**Results for arsenic-doped crystals that contain tin: density of states near the Fermi level and change in volume per atom**

For 16 arsenic-doped crystals that contain tin, the table shows density of states near the Fermi level and change in volume per atom. These are results of PBEsol calculations run in the unnamed code.

\begin{tabular}{lrrrr}
\hline
crystal & crystal structure & defect & DOS within 0.4 eV of the Fermi level (states/eV per atom) & change in volume (\%) \\
\hline
GeSn4 & C2/m & As-doped, cell of 30 atoms & 0.2 & -0.6 \\
Sn & I4/mmm & As-doped, cell of 32 atoms & 0.5 & 0.2 \\
SiSn2Pb & P2\_1/m & As-doped, cell of 32 atoms & 0.2 & -1.3 \\
AuSn4 & C2/c & As-doped, cell of 30 atoms & 0.4 & -1.6 \\
In4Sn3Pb & I-42m & As-doped, cell of 32 atoms & 0.5 & -1.7 \\
Ge2Sn3 & R-3m & As-doped, cell of 30 atoms & 0.2 & 0.6 \\
AuSn & Cmcm & As-doped, −1.5\% biaxial strain in the (11-20) plane, cell of 32 atoms & 0.4 & -0.7 \\
Ba5Ga5Sn & P-6m2 & As-doped, cell of 44 atoms & 0.4 & -1.2 \\
Si5Sn3 & P1 & As-doped, cell of 32 atoms & 0.2 & 0.7 \\
Pt3Sn & Cmmm & As-doped, −1.5\% biaxial strain in the (110) plane, cell of 32 atoms & 0.4 & -0.2 \\
In3Au2Sn & R3m & As-doped, cell of 24 atoms & 0.4 & -1.2 \\
GeSn & P3m1 & As-doped, cell of 24 atoms & 0.2 & 0.7 \\
Ba5Sn3 & I4/mcm & As-doped, cell of 32 atoms & 0.6 & -1.7 \\
Ge3Sn2 & Cm & As-doped, cell of 30 atoms & 0.1 & 0.9 \\
Si3GeSn2C4 & R3m & As-doped, cell of 30 atoms & 0.2 & 4.5 \\
Si2Ge7Sn & R3m & As-doped, cell of 30 atoms & 0.2 & 0.6 \\
\hline
\end{tabular}

Broadly, as the density of states near the Fermi level rises here, the change in volume per atom falls. One exception: As-doped Sn has a higher density of states near the Fermi level than As-doped SiSn2Pb, 0.5 states/eV per atom against 0.2 states/eV per atom, but a larger change in volume per atom, 0.2 % against −1.3 %. The 6 crystals that contain germanium have a mean change in volume per atom of 1.1 %. The others average −0.9 %.